The following table summarises the band gap and surface energy obtained so far for 9 films that contain gallium. Every value comes from a calculation with PBEsol, run in GPAW.

```
crystal            crystal structure    film  band gap (eV)  surface energy (J/m²)
GaAgTeSe(11-20)                 P3m1   3.8 Å            1.7                  -0.06
AlGa2In2As5(010)                  Cm   8.2 Å            1.1                   0.64
Ga6SbAs5(10-10)                 P31m   6.1 Å            0.6                   0.62
Ga2In3Sb5(100)                    C2  15.1 Å            0.6                   0.63
Al2GaAs3(001)                   Immm  11.2 Å            0.0                   0.85
GaAu(001)                       Pnma   9.5 Å            0.0                   1.11
Be2GaCo4Ge(11-20)               R-3m   7.7 Å            0.0                   2.41
AlGaAu(110)             half-Heusler   4.3 Å            0.0                   1.05
ZnGa2Ni(10-10)                 P-3m1  10.0 Å            0.0                   1.07
```

The surface energy ranges from -0.06 J/m² for GaAgTeSe(11-20) up to 2.41 J/m² for Be2GaCo4Ge(11-20). The table suggests that a larger band gap goes, more often than not, with a lower surface energy. This tendency does not hold everywhere. AlGa2In2As5(010) has a larger band gap than Ga6SbAs5(10-10) (1.1 eV against 0.6 eV), yet its surface energy of 0.64 J/m² is higher than the 0.62 J/m² of Ga6SbAs5(10-10).